The table below lists the work function and maximum atomic spin moment of 6 films with (001) faces, all calculated with PBEsol in SIESTA. Structure relaxation was done separately, with PBE, ahead of the calculations reported here.

```
crystal        crystal structure                     film  work function (eV)  max. spin moment of an atom (μB)
Ni(001)                      fcc                    7.0 Å               4.819                             0.721
Ti3Al2Cu(001)               P2/m                   20.4 Å               4.215                             0.768
AlCo2Cu2(001)             I4/mmm                   14.6 Å               4.422                             0.864
CoNiPt(001)                    –  13 Å, Pt at the surface               4.968                             1.904
Fe(001)                      fcc                   14.0 Å               4.531                             2.834
MnCu5(001)                  P2/m                   12.7 Å               4.755                             3.561
```

In this table, work function and maximum atomic spin moment show no clear relation to each other.